## Crystals that contain nitrogen and their computed elastic constant C12 and formation energy

Using SIESTA 5.4.2 with WC, the elastic constant C12 and formation energy were calculated for 8 crystals that contain nitrogen, and the table below presents them side by side. The mean atomic mass given in the table is not a result of the calculations but follows directly from the chemical formula.

| crystal | structure | mean atomic mass (u) | C12 (GPa) | formation energy (eV/atom) |
|---|---|---|---|---|
| MgPbN2 | R-3m | 64.9 | 74 | -0.030 |
| YN | rock salt | 51.5 | 83 | -2.106 |
| NbMo3N4 | Pm-3m | 54.6 | 202 | -0.665 |
| Ti3NbN4 | Pm-3m | 36.6 | 107 | -1.957 |
| Sc3TiN4 | Pm-3m | 29.8 | 108 | -2.335 |
| Ti2N2O | I4/mmm | 27.9 | 188 | -2.223 |
| MgGeN2 | R3m | 31.2 | 89 | -0.573 |
| YIn3N4 | Pm-3m | 61.2 | 103 | -0.504 |

A general trend links the two properties, in that a higher formation energy usually comes with a higher mean atomic mass. A counterexample is provided by MgGeN2, whose formation energy of -0.573 eV/atom is higher than the -2.106 eV/atom of YN, while its mean atomic mass (31.2 u) is nevertheless lower than the 51.5 u of YN.

The formation energy ranges from -2.335 eV/atom for Sc3TiN4 up to -0.030 eV/atom for MgPbN2, so these two crystals mark the lowest and the highest formation energy in the table. Averaged over the 3 crystals that contain titanium, the formation energy comes to -2.172 eV/atom. The remaining crystals give a mean of -0.776 eV/atom.